We consider 8 tantalum-doped crystals. Their maximum atomic spin moment, substitution energy, density of states near the Fermi level and distance to the site's neighbours, given in the table, are results of PBEsol calculations carried out in the unnamed plane-wave code.

\begin{tabular}{lrrrrrr}
\hline
crystal & crystal structure & defect & max. spin moment of an atom (μB) & substitution energy (eV) & DOS within 0.4 eV of the Fermi level (states/eV per atom) & mean distance to neighbours (Å) \\
\hline
CaIrO3 & Cmcm & Ta-doped, cell of 30 atoms & 0.3 & -6.76 & 0.4 & 1.995 \\
MoSnO4 & I4\_1md & Ta-doped, cell of 24 atoms & 1.3 & -2.83 & 0.3 & 2.001 \\
V3CrO8 & Cmmm & Ta-doped, cell of 24 atoms & 2.0 & -1.68 & 0.4 & 1.971 \\
Co & hcp & Ta-doped, cell of 36 atoms & 1.7 & -0.21 & 1.0 & 2.519 \\
TiCo3 & Cu3Au type & Ta-doped, cell of 32 atoms & 0.2 & 0.06 & 1.3 & 2.522 \\
Nb3ReSe8 & – & Ta-doped, sheet, cell of 36 atoms & 0.0 & 0.09 & 0.4 & 2.572 \\
HfFe2 & cubic Laves & Ta-doped, cell of 24 atoms & 1.8 & 0.45 & 0.9 & 2.863 \\
ThCr2Si2 & I4/mmm & Ta-doped, cell of 25 atoms & 1.8 & 2.55 & 0.8 & 3.114 \\
\hline
\end{tabular}

On the whole, crystals with a higher substitution energy also have a larger distance to the site's neighbours. One exception is Ta-doped V3CrO8. Its substitution energy of −1.68 eV exceeds the −6.76 eV of Ta-doped CaIrO3, while its distance to the site's neighbours, at 1.971 Å, is smaller than that of Ta-doped CaIrO3, at 1.995 Å. The distance to the site's neighbours ranges from 1.971 Å for Ta-doped V3CrO8 to 3.114 Å for Ta-doped ThCr2Si2. Here the defects are neutral, and the atoms added or removed are exchanged with the pure elements.